A table of volume per atom and maximum atomic spin moment for crystals of three elements

Here are the volume per atom and maximum atomic spin moment I calculated for 14 crystals of three elements, using PBE as implemented in VASP. The mean atomic mass follows from the formula of each crystal and is not one of the calculated results.

| crystal | volume per atom (Å³) | mean atomic mass (u) | max. spin moment of an atom (μB) |
|---|---|---|---|
| Cs6MnSb3 (P2_1/m) | 46.8 | 121.77 | 3.81 |
| MnMoPb4 (P6_222) | 23.5 | 163.28 | 3.44 |
| Ta3Mn2B (P4_132) | 14.8 | 110.59 | 2.68 |
| Nb2FeCo3 (P6_3/mmc) | 12.9 | 69.74 | 1.80 |
| Mn3Cr3P2 (C2) | 11.2 | 47.84 | 1.56 |
| Cr6Co6B (Fd-3m) | 10.8 | 52.03 | 0.00 |
| Ti4Co4Ge7 (I4/mmm) | 14.1 | 62.37 | 0.00 |
| Ba2CdNi2 (C2/c) | 26.3 | 100.89 | 0.00 |
| CaNi6As4 (P-6m2) | 14.0 | 62.90 | 0.00 |
| Ni3Ru2Sn2 (Pnma) | 15.3 | 87.95 | 0.00 |
| ZrCoSi (Pnma) | 14.8 | 59.41 | 0.00 |
| CsNi3Sn3 (Pmmn) | 21.1 | 95.02 | 0.00 |
| BaIn4Ni (Pmma) | 26.1 | 109.22 | 0.00 |
| V5Ga4Cu4 (I4/m) | 13.8 | 60.60 | 0.00 |

The mean atomic mass follows the volume per atom fairly well, in the sense that crystals whose volume per atom is larger mostly have a higher mean atomic mass too. An example that does not follow the pattern is ZrCoSi, whose volume per atom of 14.8 Å³ exceeds the 12.9 Å³ of Nb2FeCo3, while the mean atomic mass of ZrCoSi (59.41 u) is lower than that of Nb2FeCo3 (69.74 u). The largest volume per atom belongs to Cs6MnSb3 and the smallest volume per atom belongs to Cr6Co6B, with values of 46.8 Å³ and 10.8 Å³.